# Calculated volume per atom, lattice parameter b, lattice parameter c and band gap across crystals of space group Pnc2 that contain oxygen

This table covers 6 crystals of space group Pnc2 that contain oxygen. Its columns show the volume per atom, lattice parameter b, lattice parameter c and band gap. Each value is the result of a calculation with PBE, done in GPAW 26.7.0.

| crystal | volume per atom (Å³) | b (Å) | c (Å) | band gap (eV) |
|---|---|---|---|---|
| HfSnO4 | 12.4 | 4.8969 | 5.7741 | 2.84 |
| HfTiO4 | 11.6 | 4.7890 | 5.7327 | 3.12 |
| GeSnO4 | 10.9 | 4.6037 | 5.6105 | 1.06 |
| TiGeO4 | 10.0 | 4.5184 | 5.4428 | 2.38 |
| SiGeO4 | 8.8 | 4.2538 | 5.2544 | 2.82 |
| WSiO4 | 9.5 | 4.2828 | 5.1520 | 0.00 |

The lattice parameter b and the volume per atom rank the crystals identically. There is no exception. At the top for volume per atom stands HfSnO4, with 12.4 Å³. At the bottom stands SiGeO4, with 8.8 Å³.